The following table holds calculated values. It gives the outward shift of the neighbours and gap between filled and empty levels for 7 point defects in crystals that contain selenium. The calculations used PBEsol in the unnamed plane-wave code.

| crystal | crystal structure | defect | mean outward shift of neighbours (Å) | gap between filled and empty levels (eV) |
|---|---|---|---|---|
| Cd3Se2S | Cm | Se vacancy (site 3 of 4), cell of 35 atoms | -0.32 | 1.271 |
| Zn3Te2Se | I-4m2 | Te vacancy, cell of 29 atoms | -0.19 | 1.291 |
| Zn2BeTeSe2 | P3m1 | Te vacancy, cell of 23 atoms | -0.13 | 1.542 |
| Zn4SeS3 | P3m1 | Zn vacancy (site 2 of 4), cell of 31 atoms | -0.09 | 0.000 |
| Pb4TeSe3 | Cmmm | Se vacancy (site 2 of 2), cell of 31 atoms | -0.04 | 0.155 |
| Pb5Te4Se | I4/mmm | Pb-on-Te antisite (site 1 of 2), cell of 30 atoms | 0.01 | 0.000 |
| Ba3In2SeO5 | P4/mmm | Ba vacancy (12-fold site), cell of 32 atoms | 0.16 | 0.000 |

As a rule, a larger outward shift of the neighbours goes with a smaller gap between filled and empty levels in this table. The Te vacancy in Zn2BeTeSe2 and the Se vacancy in Cd3Se2S form an exception. The Te vacancy in Zn2BeTeSe2 has the larger outward shift of the neighbours of the two, with -0.13 Å against -0.32 Å. Its gap between filled and empty levels, however, is larger, with 1.542 eV against 1.271 eV.